Point defects in crystals that contain tantalum: change in volume per atom and distance to the site's neighbours

The table below lists 8 point defects in crystals that contain tantalum. For each crystal it gives the change in volume per atom and distance to the site's neighbours. All values were calculated with PBEsol in VASP.

| crystal | crystal structure | defect | change in volume (%) | mean distance to neighbours (Å) |
|---|---|---|---|---|
| TaAlFe2 | Heusler | Au-doped, cell of 32 atoms | 2.37 | 2.636 |
| TaNbP2 | Pmm2 | 25% S | -0.78 | 2.514 |
| TaNbCN | R3m | 14.3% O | 0.48 | 2.355 |
| Ta2Nb3VN6 | P3m1 | 16.7% O | 1.42 | 2.258 |
| TaNbC2 | P-3m1 | 6.25% O | -0.21 | 2.187 |
| TaNO | P2_1/c | C-doped, cell of 24 atoms | 0.60 | 2.133 |
| LaTaSi2O8 | I-4m2 | 25% Sb | 5.75 | 1.980 |
| LiTaO3 | R3c | Rh-doped, cell of 40 atoms | -1.04 | 1.956 |

Which crystal has the largest change in volume per atom? The answer is LaTaSi2O8 with 25% Sb, with 5.75 %. The smallest change in volume per atom is found for Rh-doped LiTaO3, with -1.04 %. Sorting the crystals by distance to the site's neighbours does not sort them by change in volume per atom. No clear link between the two appears here.